The mean nearest-neighbour distance and density of 10 crystals of space group P4/mmm follow. They were calculated with VASP, using r2SCAN. The mean atomic mass is taken directly from the formula.

```
crystal	mean nearest-neighbour distance (Å)	density (g/cm³)	mean atomic mass (u)
KRu2BiO6	2.097	7.511	54.6
ZnCuO2	2.117	7.029	40.2
NaLaPb2O6	2.274	7.450	67.2
AlFe5Si4	2.347	6.700	41.9
AlGaFe2Co4	2.450	8.127	55.5
TiW	2.670	11.659	115.9
Zn3PtTeSe3	2.696	8.004	94.5
Ta3Ge5	2.808	11.213	113.2
Cd4Te3Se	2.918	6.995	113.9
GeSnPb4	3.126	8.696	170.0
```

Of all entries, GeSnPb4 has the largest mean nearest-neighbour distance: 3.126 Å. At the other end is KRu2BiO6, with 2.097 Å. The mean atomic mass and the mean nearest-neighbour distance tend to rise together. A higher mean atomic mass usually comes with a larger mean nearest-neighbour distance. Not every pair fits. For TiW the mean atomic mass is 115.9 u and the mean nearest-neighbour distance is 2.670 Å. For Ta3Ge5 they are 113.2 u and 2.808 Å. The mean nearest-neighbour distance of TiW is smaller, although its mean atomic mass is higher.